**Calculated values of formation energy and band gap, crystals of four elements**

The table lists the formation energy and band gap of 16 crystals of four elements, calculated with r2SCAN in VASP. Mean atomic masses are taken from the chemical formulas, not from the calculations.

```
crystal      structure  formation energy (eV/atom)  band gap (eV)  mean atomic mass (u)
Nb2Cd3Sb3P         R3m                       0.106            0.0                102.14
Ga5InSb4As2       P3m1                      -0.277            0.0                 91.69
AlAuHg2S4        I-42m                      -0.457            0.3                 94.17
Al2Ga2SbP3        Amm2                      -0.463            0.5                 51.01
CdPb3Te3Se        Pmmm                      -0.514            0.0                149.47
ZnCd3Se2S2        P3m1                      -0.763            1.2                 78.08
Y2GaInAs4       P4/mmm                      -0.832            0.0                 82.76
AlGaTeS2          Pmm2                      -0.873            2.6                 57.69
ZrHfIn2N4         Imma                      -0.895            0.0                 69.42
ZrTaNb2N4        P-6m2                      -1.458            0.0                 64.25
Ba2SnPbO6         I4/m                      -2.219            0.6                 69.66
LaNbSn2O6          R-3                      -2.444            2.4                 56.52
Mg4HfTiO8       P222_1                      -3.293            4.1                 32.25
LaYAl2O6        P2_1/c                      -3.428            4.0                 37.78
Y2ScAlO6        P4/mmm                      -3.450            2.9                 34.57
Ba2ScTaO6         Pmm2                      -3.475            1.7                 59.66
```

In general, a higher formation energy goes with a higher mean atomic mass in this table. Al2Ga2SbP3 is an exception to this: its formation energy is higher than that of Ba2SnPbO6 (-0.463 eV/atom against -2.219 eV/atom), yet its mean atomic mass is lower (51.01 u against 69.66 u). The formation energy ranges from -3.475 eV/atom for Ba2ScTaO6 to 0.106 eV/atom for Nb2Cd3Sb3P.